Mean nearest-neighbour distance, maximum atomic spin moment and density of states near the Fermi level calculated for films with (10-10) faces

Using VASP, the mean nearest-neighbour distance, maximum atomic spin moment and density of states near the Fermi level were calculated at the PBE level for 11 films with (10-10) faces, and the values are summarised in the following table.

| crystal | crystal structure | film | mean nearest-neighbour distance (Å) | max. spin moment of an atom (μB) | DOS within 0.2 eV of the Fermi level (states/eV per atom) |
|---|---|---|---|---|---|
| CoPt(10-10) | R-3m | 4.7 Å | 2.479 | 2.01 | 1.28 |
| Cr3Sb2As(10-10) | – | 10 Å, As at the surface | 2.656 | 3.13 | 0.54 |
| MnCdTe2(10-10) | P-3m1 | 14.7 Å | 2.907 | 4.22 | 0.30 |
| Co2Pd(10-10) | CdI2 type | 11.4 Å | 2.441 | 1.96 | 1.09 |
| CoRu(10-10) | P-3m1 | 6.9 Å | 2.481 | 1.77 | 1.34 |
| CoAg(10-10) | R-3m | 3.9 Å | 2.504 | 1.93 | 1.63 |
| MnTe(10-10) | NiAs type | 11.0 Å | 2.808 | 3.88 | 0.62 |
| FePd(10-10) | R-3m | 6.3 Å | 2.528 | 3.04 | 0.86 |
| NiPd(10-10) | R-3m | 5.4 Å | 2.517 | 0.92 | 1.68 |
| FeSe(10-10) | NiAs type | 13.3 Å | 2.456 | 2.69 | 1.10 |
| Cr3Ge3Te4S2(10-10) | – | 11 Å, S at the surface | 2.609 | 3.69 | 0.35 |

Values of the density of states near the Fermi level range from 0.30 states/eV per atom for MnCdTe2(10-10) to 1.68 states/eV per atom for NiPd(10-10). A larger maximum atomic spin moment is, on the whole, accompanied by a lower density of states near the Fermi level. CoPt(10-10) and Co2Pd(10-10) depart from this pattern: with 2.01 μB against 1.96 μB, CoPt(10-10) has the larger maximum atomic spin moment, yet its density of states near the Fermi level of 1.28 states/eV per atom is higher than the 1.09 states/eV per atom found for Co2Pd(10-10). Of the crystals in the table, 3 contain tellurium. Their mean density of states near the Fermi level is 0.42 states/eV per atom, whereas the remaining crystals average 1.19 states/eV per atom.